The defect formation energy, density of states near the Fermi level, outward shift of the neighbours and maximum shift of a host atom given here for 8 point defects in crystals that contain zinc come from PBEsol calculations in VASP 6.6.1.

| crystal | crystal structure | defect | defect formation energy (eV) | DOS within 0.4 eV of the Fermi level (states/eV per atom) | mean outward shift of neighbours (Å) | max. shift of a host atom (Å) |
|---|---|---|---|---|---|---|
| SrZn2Sb2 | P-3m1 | Sb vacancy, cell of 29 atoms | 2.20 | 0.1 | −0.39 | 1.054 |
| ZnCuO2 | Pmma | Cu-on-Zn antisite, cell of 32 atoms | 0.97 | 0.3 | −0.01 | 0.250 |
| MgZn2 | cubic Laves | Mg vacancy, cell of 23 atoms | 1.13 | 0.3 | −0.03 | 0.151 |
| Zn2AgAu | Heusler | Ag vacancy, cell of 31 atoms | 0.28 | 0.3 | −0.14 | 0.137 |
| La2ZnPtGe2 | P-6m2 | La vacancy, cell of 23 atoms | 4.13 | 0.6 | 0.00 | 0.123 |
| MgZn | P6_3/mmc | Zn-on-Mg antisite (6-fold site), cell of 36 atoms | −0.49 | 0.3 | −0.08 | 0.083 |
| ScZn12 | I4/mmm | Zn vacancy (14-fold site), cell of 25 atoms | 0.95 | 0.3 | −0.02 | 0.081 |
| ZnSiSbAs | R3m | Si-on-As antisite, cell of 28 atoms | 1.28 | 0.1 | −0.06 | 0.069 |

In this table, the maximum shift of a host atom does not follow the defect formation energy in any clear way. The maximum shift of a host atom ranges from 0.069 Å for the Si-on-As antisite in ZnSiSbAs to 1.054 Å for the Sb vacancy in SrZn2Sb2. The energies given are for neutral defects, taking the pure elements as the source and sink of exchanged atoms.